The table lists 8 crystals of three elements together with their effective hole mass, minimum direct gap and effective electron mass, as calculated with LDA in CP2K. For the geometry, we relied on structures relaxed earlier with PBEsol. We did not calculate the mean atomic mass. It is simply worked out from the formula.

| crystal | structure | mean atomic mass (u) | hole mass (mₑ) | minimum direct gap (eV) | electron mass (mₑ) |
|---|---|---|---|---|---|
| GaAlAs2 | P3m1 | 61.64 | 0.1 | 0.72 | 0.070 |
| GaAlAs2 | Pmc2_1 | 61.64 | 0.2 | 0.89 | 0.071 |
| Al4Sb3As | Cm | 68.52 | 0.2 | 0.77 | 0.111 |
| Al3InAs4 | Pm | 61.93 | 0.2 | 1.05 | 0.083 |
| Al3SbAs2 | P3m1 | 58.76 | 0.3 | 0.36 | 0.191 |
| PbGeO3 | C2/m | 65.57 | 0.6 | 1.37 | 0.614 |
| Ge2OF2 | P4_2/nmc | 39.85 | 0.9 | 2.69 | 1.146 |
| La2MgO4 | I4/mmm | 52.30 | 1.8 | 2.46 | 0.468 |

On the whole, the effective hole mass follows the minimum direct gap upward, although some crystals may not fit the trend. Compare GaAlAs2 (Pmc2_1) with Al3SbAs2. The minimum direct gap is larger for GaAlAs2 (Pmc2_1) (0.89 eV against 0.36 eV), but the effective hole mass of GaAlAs2 (Pmc2_1) is smaller (0.2 mₑ against 0.3 mₑ). Averaged over the 3 crystals that contain oxygen, the minimum direct gap is 2.17 eV. The other crystals average 0.76 eV. Of the crystals in the table, Ge2OF2 has the largest minimum direct gap, at 2.69 eV, and Al3SbAs2 the smallest, at 0.36 eV.